For 13 single layers that contain oxygen, the table gives the energy above the bulk and minimum direct gap as rVV10 calculations in VASP yield them.

\begin{tabular}{lrr}
\hline
crystal & energy above the bulk (J/m²) & minimum direct gap (eV) \\
\hline
PbSeO3 & 0.78 & 3.6 \\
HfW2O8 & 0.55 & 3.8 \\
V2MoO8 & 0.49 & 1.7 \\
WMoO6 & 0.46 & 2.2 \\
AuHO2 & 0.46 & 1.7 \\
CrW2MoO12 & 0.45 & 1.1 \\
MgGeSn2O4 & 0.45 & 2.4 \\
ZnWO4 & 0.44 & 3.5 \\
PbO & 0.43 & 2.5 \\
SnO & 0.39 & 2.9 \\
CaCl2O4 & 0.37 & 2.8 \\
NbBr2O & 0.29 & 1.0 \\
Al2Si4O11 & 0.27 & 4.1 \\
\hline
\end{tabular}

Al2Si4O11 has the largest minimum direct gap in the table, 4.1 eV, and NbBr2O the smallest, 1.0 eV. In this set, the energy above the bulk does not follow the minimum direct gap in any recognizable way.